**Crystals that contain silicon: formation energy and longitudinal speed of sound**

This screening covers 10 crystals that contain silicon. For each crystal, the formation energy and longitudinal speed of sound were computed at the SevenNet-0 level using SevenNet.

| crystal | formation energy (eV/atom) | longitudinal speed of sound (km/s) |
|---|---|---|
| TiSiO4 (I4_1md) | -2.779 | 10.1 |
| YTaSiGeO8 (I-4) | -2.671 | 6.3 |
| HfZn2SiO6 (P2_1/c) | -2.328 | 7.0 |
| Si2GeSnO8 (Pmmm) | -2.002 | 8.6 |
| Zr3Co3Si2Ge (P-62m) | -0.753 | 5.7 |
| CoNiPt2Si4 (Pm) | -0.626 | 4.9 |
| WMo2Si6 (C222) | -0.477 | 5.8 |
| Co3Ni5Si3Ge5 (Pm) | -0.376 | 5.2 |
| MgSi2Ge2Sn3N8 (P1) | -0.319 | 5.3 |
| Cu4SiGeTe6 (Cm) | -0.119 | 3.3 |

The formation energy of Cu4SiGeTe6 is the highest in this set, at -0.119 eV/atom. At the other end, TiSiO4 has a formation energy of -2.779 eV/atom. In this table, the formation energy mostly falls as the longitudinal speed of sound rises. A few crystals may depart from this. An example against the trend is Si2GeSnO8. Its longitudinal speed of sound of 8.6 km/s exceeds the 6.3 km/s of YTaSiGeO8. Its formation energy of -2.002 eV/atom is nonetheless higher than that of YTaSiGeO8, which is -2.671 eV/atom. Another exception is found for MgSi2Ge2Sn3N8 and CoNiPt2Si4. The longitudinal speed of sound of MgSi2Ge2Sn3N8 is higher, at 5.3 km/s compared with 4.9 km/s for CoNiPt2Si4. Yet the formation energy of MgSi2Ge2Sn3N8 is higher, at -0.319 eV/atom compared with -0.626 eV/atom. 4 crystals in the table contain oxygen. Their mean formation energy is -2.445 eV/atom. The remaining crystals average -0.445 eV/atom.